Formation energy and mean nearest-neighbour distance of crystals of four elements

The 6 crystals of four elements in this table are compared by formation energy and mean nearest-neighbour distance. The calculations used PBE+D3(BJ) and were run in GPAW 26.7.0. The mean atomic mass is not a calculated result. It follows directly from the chemical formula.

<table>
<tr><th>crystal</th><th>structure</th><th>formation energy (eV/atom)</th><th>mean nearest-neighbour distance (Å)</th><th>mean atomic mass (u)</th></tr>
<tr><td>Hf3TiTe4Se4</td><td>P3m1</td><td>-1.040</td><td>2.722</td><td>117.47</td></tr>
<tr><td>ZrTiTe2Se2</td><td>Pm</td><td>-1.007</td><td>2.648</td><td>92.04</td></tr>
<tr><td>MgCdAsCl</td><td>P-6m2</td><td>-0.661</td><td>2.623</td><td>61.77</td></tr>
<tr><td>VSn2Se3S3</td><td>Cm</td><td>-0.511</td><td>2.518</td><td>69.05</td></tr>
<tr><td>AlInSeS</td><td>Pm</td><td>-0.632</td><td>2.477</td><td>63.21</td></tr>
<tr><td>TaMoBr2N2</td><td>P-6m2</td><td>-0.084</td><td>2.372</td><td>77.45</td></tr>
</table>

In most of the table, where the formation energy is higher, the mean nearest-neighbour distance is smaller. Compare VSn2Se3S3 (formation energy -0.511 eV/atom, mean nearest-neighbour distance 2.518 Å) with AlInSeS (formation energy -0.632 eV/atom, mean nearest-neighbour distance 2.477 Å). The formation energy is higher for VSn2Se3S3, but the mean nearest-neighbour distance is larger, contrary to the tendency.

Such calculations leave open whether all these crystals can be made. Several of them exist only on paper.